Table of minimum optical phonon frequency, band gap, effective hole mass and mean nearest-neighbour distance for crystals that contain cadmium

The table below lists the minimum optical phonon frequency, band gap, effective hole mass and mean nearest-neighbour distance of 7 crystals that contain cadmium, all calculated with r2SCAN in the unnamed plane-wave code.

| crystal | structure | min. optical phonon at Γ (cm⁻¹) | band gap (eV) | hole mass (mₑ) | mean nearest-neighbour distance (Å) |
|---|---|---|---|---|---|
| CdS | wurtzite | 42 | 1.633 | 0.407 | 2.54 |
| Y2CdS4 | spinel | 61 | 1.576 | 0.567 | 2.62 |
| AlInCdO4 | R3m | 71 | 1.562 | 2.746 | 1.99 |
| CdTe | wurtzite | 28 | 1.213 | 0.247 | 2.84 |
| Al4CdAs4Te | R3m | 31 | 1.114 | 0.390 | 2.50 |
| Cd5Te4Se | R3m | 21 | 0.834 | 0.218 | 2.78 |
| Zn5Cd2Te6S | R3m | 20 | 0.667 | 0.317 | 2.62 |

There is a rough inverse trend. A larger effective hole mass usually comes with a smaller mean nearest-neighbour distance. Compare Y2CdS4 and Al4CdAs4Te: Y2CdS4 has an effective hole mass of 0.567 mₑ and Al4CdAs4Te one of 0.390 mₑ, so Y2CdS4 has the larger effective hole mass. Its mean nearest-neighbour distance is larger, though: 2.62 Å for Y2CdS4, 2.50 Å for Al4CdAs4Te. Of all the crystals here, AlInCdO4 has the smallest mean nearest-neighbour distance, 1.99 Å, and CdTe the largest, 2.84 Å.